Table of mean nearest-neighbour distance and band gap for crystals that contain magnesium

For 13 crystals that contain magnesium I computed mean nearest-neighbour distance and band gap at the PBEsol level in GPAW. The table gives the values.

| crystal | structure | mean nearest-neighbour distance (Å) | band gap (eV) |
|---|---|---|---|
| MgAl | P4/mmm | 2.974 | 0.000 |
| MgCu2SnSe4 | I-42m | 2.445 | 0.000 |
| SrMgCuP2 | P3m1 | 2.578 | 0.000 |
| MgCd | Pmma | 3.011 | 0.000 |
| MgZn2Ag | Heusler | 2.734 | 0.000 |
| MgPb2SeS2 | P-3m1 | 2.829 | 0.180 |
| MgPb2Se3 | P-3m1 | 2.905 | 0.258 |
| MgCdTeS | R3m | 2.545 | 0.569 |
| Mg3TeSe2 | P3m1 | 2.604 | 1.596 |
| Mg3ZnO4 | P4/mmm | 2.105 | 2.567 |
| MgHgHF3 | Cmcm | 1.838 | 2.867 |
| Mg4SiSnO8 | F-43m | 1.876 | 3.129 |
| RbMg2TlF6 | P4/mmm | 2.202 | 4.632 |

As a rule, the band gap is smaller where the mean nearest-neighbour distance is larger, though not in every case. MgPb2Se3 and MgCu2SnSe4 are an exception. MgPb2Se3 has the larger mean nearest-neighbour distance (2.905 Å against 2.445 Å). Yet its band gap is larger, at 0.258 eV against 0.000 eV.